**Calculated values: elastic constant C13 and volume per atom of crystals that contain indium**

Calculations with MACE-MPA-0, performed in MACE 0.3.16, provide the elastic constant C13 and volume per atom of the 13 crystals that contain indium shown below.

| crystal | C13 (GPa) | volume per atom (Å³) |
|---|---|---|
| Al2GaInO6 (P-6m2) | 81.00 | 11.22 |
| AlInB2N4 (P-4m2) | 162.81 | 9.15 |
| ZnInPt6 (P4/mmm) | 166.13 | 15.91 |
| In3Cu2Au4Pd3 (P3m1) | 69.89 | 20.15 |
| In2CO (P4/mmm) | 104.26 | 13.70 |
| Al2Ga3InP6 (P3m1) | 46.92 | 21.77 |
| InNiAg (P3m1) | 66.26 | 16.54 |
| Y2GaInO6 (R3) | 93.64 | 13.20 |
| Al2Ga2InSb5 (R3m) | 26.82 | 31.02 |
| Ga2InC2 (I4/mmm) | 75.96 | 13.74 |
| YSc2InN4 (P4mm) | 106.68 | 12.82 |
| ScInO3 (R3) | 67.88 | 13.35 |
| LuGaIn2O6 (P-6m2) | 96.52 | 13.18 |

As a rule, though with some exceptions, the volume per atom is smaller for crystals whose elastic constant C13 is higher. Compared with Al2GaInO6, ZnInPt6 has a higher elastic constant C13 (166.13 GPa versus 81.00 GPa) but a larger volume per atom (15.91 Å³ versus 11.22 Å³), contrary to the general pattern. Values of the volume per atom extend from 31.02 Å³ in the case of Al2Ga2InSb5 to 9.15 Å³ in the case of AlInB2N4.